We calculate the mean nearest-neighbour distance and formation energy of 7 crystals of space group P6_3/mmc with r2SCAN in VASP 6.6.1 and collect the values in the table below. The mean atomic mass is not a result of the calculations but follows from the formula.

| crystal | mean nearest-neighbour distance (Å) | mean atomic mass (u) | formation energy (eV/atom) |
|---|---|---|---|
| NaBeAs | 2.5077 | 36 | -0.542 |
| Pd2Ge | 2.5905 | 95 | -0.375 |
| GaInTe3 | 2.8350 | 113 | -0.177 |
| Ti3Sn | 2.9164 | 66 | -0.328 |
| Zr3As | 3.0036 | 87 | -0.439 |
| InSiPb | 3.0559 | 117 | 0.442 |
| BaAgSb | 3.0874 | 122 | -0.933 |

The mean nearest-neighbour distance peaks at 3.0874 Å for BaAgSb and bottoms out at 2.5077 Å for NaBeAs. A higher mean atomic mass tends to go with a larger mean nearest-neighbour distance. Pd2Ge and Ti3Sn go against this tendency: Pd2Ge has the higher mean atomic mass (95 u against 66 u), yet its mean nearest-neighbour distance is smaller (2.5905 Å against 2.9164 Å).